This memo covers 11 crystals of four elements. Their band gap on the k-point mesh, maximum atomic spin moment and formation energy come from PBE+U calculations run in VASP 6.6.1 and are given in the table that follows. Zero stands for any gap under 0.1 eV.

| crystal | structure | gap on the k-point mesh (eV) | max. spin moment of an atom (μB) | formation energy (eV/atom) |
|---|---|---|---|---|
| V5CrO9F3 | Amm2 | 1.3 | 2.94 | -2.64 |
| La4ZnCoO8 | Cmmm | 1.1 | 2.62 | -3.11 |
| Gd4Ga6FeGe6 | Im-3m | 0.0 | 6.91 | -0.46 |
| BaNb4V2O16 | Amm2 | 0.9 | 0.00 | -2.81 |
| K2EuNb2O7 | I4/mmm | 0.0 | 6.65 | -2.96 |
| Li2Gd3Au7Sn2 | Pnnm | 0.0 | 6.94 | -0.58 |
| Ca3V2O5F2 | I4/mmm | 1.0 | 1.81 | -3.14 |
| Rb5FeCo2O6 | I-42d | 1.9 | 4.09 | -1.50 |
| NaFe2AgF7 | Imma | 1.4 | 4.43 | -2.46 |
| GdAlGa6In3 | R-3c | 0.0 | 6.95 | -0.02 |
| MnCdSi2O6 | C2/c | 2.2 | 4.61 | -2.64 |

In most rows, a higher formation energy is paired with a larger maximum atomic spin moment. Treat this as a tendency, not a rule. When Rb5FeCo2O6 and K2EuNb2O7 are compared, the tendency is reversed: Rb5FeCo2O6 has the higher formation energy, -1.50 eV/atom against -2.96 eV/atom, yet its maximum atomic spin moment is smaller, 4.09 μB against 6.65 μB. For the 3 crystals that contain gadolinium, the mean formation energy comes to -0.35 eV/atom. For all others it comes to -2.66 eV/atom. The formation energy spans a range from -3.14 eV/atom for Ca3V2O5F2 up to -0.02 eV/atom for GdAlGa6In3.